# Calculated values of lattice parameter a and lattice parameter b for crystals of space group Pmm2 that contain iodine

For 6 crystals of space group Pmm2 that contain iodine, the table gives the lattice parameter a and lattice parameter b as we calculate them with r2SCAN+rVV10, using VASP. Unlike the other columns, the mean atomic mass follows directly from the formula.

| crystal | a (Å) | b (Å) | mean atomic mass (u) |
|---|---|---|---|
| Ga2TeI2O | 3.87 | 4.458 | 89.5 |
| FeCoPI | 3.70 | 3.734 | 68.2 |
| ZrTiI2N2 | 3.64 | 4.017 | 70.2 |
| Cr2SeI2O | 3.57 | 4.678 | 75.5 |
| Cr2SI2O | 3.56 | 4.418 | 67.6 |
| Cr2TeI2O | 3.52 | 5.189 | 83.6 |

Cr2TeI2O has the largest lattice parameter b in the table, 5.189 Å, and FeCoPI has the smallest lattice parameter b, 3.734 Å. Crystals with a higher mean atomic mass mostly have a larger lattice parameter b as well. The tendency does not hold for Ga2TeI2O and Cr2SeI2O. Although Ga2TeI2O has the higher mean atomic mass of the two, 89.5 u against 75.5 u, its lattice parameter b of 4.458 Å is smaller than the 4.678 Å of Cr2SeI2O. For the remaining crystals the mean lattice parameter b is 4.070 Å, while for the 3 that contain chromium it is 4.762 Å.